This table gives the density, mean nearest-neighbour distance and band gap of 7 crystals of space group Cm that contain tellurium, as obtained from r2SCAN calculations carried out in VASP. The column with the mean atomic mass contains no calculated values. These follow from the formula of each crystal.

```
crystal       density (g/cm³)  mean atomic mass (u)  mean nearest-neighbour distance (Å)  band gap (eV)
CdCu2SnTeSe3             5.78                  90.3                                2.496          0.000
Mg5PbTe2Se4              4.16                  75.0                                2.632          2.180
Ga4TeSeS2                4.70                  68.7                                2.489          0.810
GeAs2Te2S2               4.58                  77.4                                2.407          0.176
CdHgPbTe2Se              7.00                 142.4                                2.774          0.891
Mg4TeS3                  2.66                  40.1                                2.491          2.492
Mg3ZnCd2Te6              4.69                  94.1                                2.741          1.859
```

The largest mean nearest-neighbour distance in the table belongs to CdHgPbTe2Se, with 2.774 Å, and the smallest mean nearest-neighbour distance to GeAs2Te2S2, with 2.407 Å. In most cases, a larger mean nearest-neighbour distance goes together with a higher mean atomic mass. A comparison of Mg4TeS3 with GeAs2Te2S2 runs against this tendency: Mg4TeS3 has a larger mean nearest-neighbour distance (2.491 Å against 2.407 Å), and yet its mean atomic mass, 40.1 u, is lower than the 77.4 u of GeAs2Te2S2. CdCu2SnTeSe3 and Mg4TeS3 have nearly the same mean nearest-neighbour distance (2.496 Å and 2.491 Å), but their mean atomic mass differs clearly: 90.3 u for CdCu2SnTeSe3 and 40.1 u for Mg4TeS3.